### Calculated maximum shift of a host atom, outward shift of the neighbours and density of states near the Fermi level of point defects in crystals that contain nickel

The table below lists the maximum shift of a host atom, outward shift of the neighbours and density of states near the Fermi level of 11 point defects in crystals that contain nickel, all of which were calculated with PBEsol in the unnamed code.

```
crystal	crystal structure	defect	max. shift of a host atom (Å)	mean outward shift of neighbours (Å)	DOS within 0.4 eV of the Fermi level (states/eV per atom)
NiPdSiGe	P2_1/m	Ge vacancy, cell of 31 atoms	0.095	0.009	0.3
Fe2Ni3Pt3	Pmm2	Fe vacancy (site 1 of 2), cell of 31 atoms	0.026	-0.003	0.9
Ni3Sn	Pmmn	Ni vacancy (site 2 of 2), cell of 31 atoms	0.067	-0.007	0.8
FeNi	Fmmm	Ni-on-Fe antisite (next to 6 Fe and 6 Ni), cell of 32 atoms	0.023	-0.008	1.0
FeCoNi	I4mm	Co vacancy, cell of 26 atoms	0.020	-0.009	1.1
Hf2Ni2Si3	Cmcm	Si vacancy (6-fold site), cell of 27 atoms	0.131	-0.010	0.5
Ti2Al2NiCu2Ir	P-4m2	Ni-on-Cu antisite (site 2 of 2), cell of 32 atoms	0.038	-0.013	0.6
Co3NiSi4	R3	Si vacancy (next to 6 Co, 1 Ni and 6 Si), cell of 31 atoms	0.120	-0.015	0.4
Th2Ni17	P6_3/mmc	Th vacancy (20-fold site), cell of 37 atoms	0.048	-0.021	1.5
CoNiIrSi6	Imm2	Si vacancy (next to 1 Co, 1 Ir, 2 Ni and 6 Si), cell of 35 atoms	0.131	-0.021	0.3
NiAg2Sn	P4/nmm	Ag vacancy (13-fold site), cell of 31 atoms	0.089	-0.048	0.5
```

The mean maximum shift of a host atom of the 4 crystals that contain silicon is 0.119 Å. The crystals that remain have a mean maximum shift of a host atom of 0.044 Å. In most cases, the crystals whose density of states near the Fermi level is higher are those whose maximum shift of a host atom is smaller. Against this trend, the Si vacancy in Hf2Ni2Si3 combines a higher density of states near the Fermi level than the Ge vacancy in NiPdSiGe (0.5 states/eV per atom versus 0.3 states/eV per atom) with a maximum shift of a host atom that is larger (0.131 Å versus 0.095 Å).